Calculated formation energy and lattice parameter a are tabulated for 17 crystals of space group P4mm that contain nickel. Calculations were done with PET-OMat-S in UPET 0.3.1.

| crystal | formation energy (eV/atom) | a (Å) |
|---|---|---|
| FeNi | −0.0342 | 2.4848 |
| MnFeNi2 | 0.0026 | 2.4933 |
| Fe2CoNi2Pt5 | −0.1620 | 2.7068 |
| CoNiPd2Pt2 | −0.0574 | 2.7370 |
| NiPtIr3Si5 | −0.2769 | 2.8252 |
| Al2CoNi2Pt | −0.4373 | 2.8257 |
| TiZn2Ni2Au | −0.3022 | 2.8906 |
| TaNi2Si | −0.3021 | 2.8962 |
| Mn3CoNiPd | −0.0911 | 2.9325 |
| Al5Ni2IrRu2 | −0.7242 | 2.9969 |
| TaAlNiRu | −0.4620 | 3.0620 |
| Al3Ni2Cu3 | −0.2213 | 3.0873 |
| TiNiPtRu | −0.3118 | 3.1444 |
| MnFeCoNi9 | −0.0654 | 3.5342 |
| Mn2Ni3Cu3 | −0.0428 | 3.6412 |
| CoNi2WSi8 | −0.2644 | 3.6651 |
| FeNi3Pt4 | −0.1097 | 3.7914 |

FeNi3Pt4 has the largest lattice parameter a in the table, at 3.7914 Å. FeNi has the smallest, at 2.4848 Å. In this table, the formation energy does not follow the lattice parameter a in any clear way.